The table below lists the change in volume per atom, distance to the site's neighbours and density of states near the Fermi level of 11 point defects in crystals that contain tungsten, all calculated with r2SCAN+D3(BJ) in the unnamed code.

```
crystal    crystal structure                      defect  change in volume (%)  mean distance to neighbours (Å)  DOS within 0.4 eV of the Fermi level (states/eV per atom)
NbWTe2Se2              P-6m2                      25% Sb                 −1.44                             2.96                                                       0.39
TaWSe2S2                P3m1                      25% As                 −1.30                             2.77                                                       0.39
TaW3Te2S6               P3m1  As-doped, cell of 36 atoms                 −1.25                             2.76                                                       0.25
TaWMoS6                 P3m1   N-doped, cell of 36 atoms                 −0.93                             2.01                                                       0.26
W2MoN3                    Cm   V-doped, cell of 36 atoms                 −0.82                             2.15                                                       0.50
NbWSeS3                   Cm   P-doped, cell of 24 atoms                 −0.55                             2.43                                                       0.43
Hf3WSe8                 Pmm2  Br-doped, cell of 24 atoms                 −0.22                             2.78                                                       0.47
NbWSe2S2                  Pm                     12.5% P                 −0.19                             2.43                                                       0.48
TaW2MoS8                Pmm2   P-doped, cell of 24 atoms                  0.08                             2.43                                                       0.23
W2Te3Se                   Pm                    12.5% Nb                  0.20                             2.82                                                       0.28
ReW3SeS7                P3m1  Te-doped, cell of 36 atoms                  2.01                             2.71                                                       0.21
```

Within this set, knowing the distance to the site's neighbours of a crystal says little about its change in volume per atom. The 3 crystals that contain molybdenum have a mean distance to the site's neighbours of 2.20 Å, while the remaining ones average 2.71 Å.